Results for point defects in crystals that contain indium: density of states near the Fermi level and maximum shift of a host atom

Here the calculated density of states near the Fermi level and maximum shift of a host atom are shown for 17 point defects in crystals that contain indium. The values come from r2SCAN calculations carried out in VASP 6.6.1.

| crystal | crystal structure | defect | DOS within 0.4 eV of the Fermi level (states/eV per atom) | max. shift of a host atom (Å) |
|---|---|---|---|---|
| Nb12Al3In | Pmmm | Al vacancy (site 2 of 2), cell of 31 atoms | 1.160 | 0.04 |
| La3InN | Pm-3m | La vacancy, cell of 39 atoms | 0.528 | 0.20 |
| InP | rock salt | In vacancy, cell of 31 atoms | 0.501 | 0.15 |
| InTlSb4 | P6/mmm | Sb-on-Tl antisite, cell of 36 atoms | 0.478 | 0.19 |
| InC | rock salt | In interstitial, cell of 33 atoms | 0.475 | 0.56 |
| InNi3Sn2 | P6/mmm | In vacancy, cell of 35 atoms | 0.467 | 0.04 |
| YIn3 | Cu3Au type | Y-on-In antisite, cell of 32 atoms | 0.412 | 0.14 |
| In2TeSe | R-3m | Se-on-In antisite, cell of 28 atoms | 0.398 | 0.21 |
| GaIn2Te3 | P-3m1 | H interstitial, cell of 25 atoms | 0.375 | 0.75 |
| AgInTe2 | R-3m | Te-on-Ag antisite, cell of 28 atoms | 0.366 | 0.11 |
| Ga2InAu2 | P6_3/mmc | Au-on-In antisite, cell of 30 atoms | 0.334 | 0.04 |
| MgZrInC | P-6m2 | Mg-on-In antisite (next to 6 In and 6 Zr), cell of 32 atoms | 0.318 | 0.03 |
| In2GeTe4 | – | Ge-on-In antisite, sheet, cell of 28 atoms | 0.289 | 0.10 |
| GaInSb2 | R3m | Li interstitial, cell of 29 atoms | 0.173 | 0.14 |
| Al3InC3 | P-6m2 | C vacancy (4-fold site), cell of 27 atoms | 0.165 | 0.28 |
| YIn3N4 | Pm-3m | In-on-Y antisite, cell of 32 atoms | 0.156 | 0.04 |
| InAuO2 | R-3m | Au interstitial, cell of 29 atoms | 0.073 | 1.23 |

At 1.160 states/eV per atom, the density of states near the Fermi level of the Al vacancy in Nb12Al3In is the highest in this set, while the Au interstitial in InAuO2 has the lowest density of states near the Fermi level, 0.073 states/eV per atom. In this table, the maximum shift of a host atom and the density of states near the Fermi level show no clear relation to each other.